### Table of work function and density of states near the Fermi level for films with (101) faces

For 11 films with (101) faces, the work function and density of states near the Fermi level were calculated with PBEsol using VASP 6.6.1, and the results are collected in the table below.

| crystal | crystal structure | film | work function (eV) | DOS within 0.2 eV of the Fermi level (states/eV per atom) |
|---|---|---|---|---|
| Y2BiO2(101) | I4/mmm | 7.4 Å | 2.776 | 0.23 |
| BaCo2As2(101) | I4/mmm | 3.7 Å | 4.269 | 0.99 |
| Th2Cu(101) | – | 9 Å, Cu at the surface | 3.291 | 1.34 |
| NiMo(101) | – | 11 Å, Ni at the surface | 4.985 | 1.00 |
| Al4CuRh(101) | – | 8 Å, Rh at the surface | 4.713 | 0.44 |
| NbVIr2(101) | – | 9 Å, V at the surface | 4.731 | 1.11 |
| Hg(101) | – | 12 Å, Hg at the surface | 4.534 | 0.23 |
| Zr2Ta10Si3(101) | – | 10 Å, Zr at the surface | 3.725 | 0.70 |
| Ta10Ni2Si3(101) | – | 10 Å, Ni at the surface | 4.376 | 1.02 |
| NiW2(101) | I4/mmm | 8.9 Å | 4.074 | 0.84 |
| Ta2Nb3Rh5(101) | – | 11 Å, Ta at the surface | 4.556 | 0.66 |

No clear trend links the density of states near the Fermi level to the work function across this set.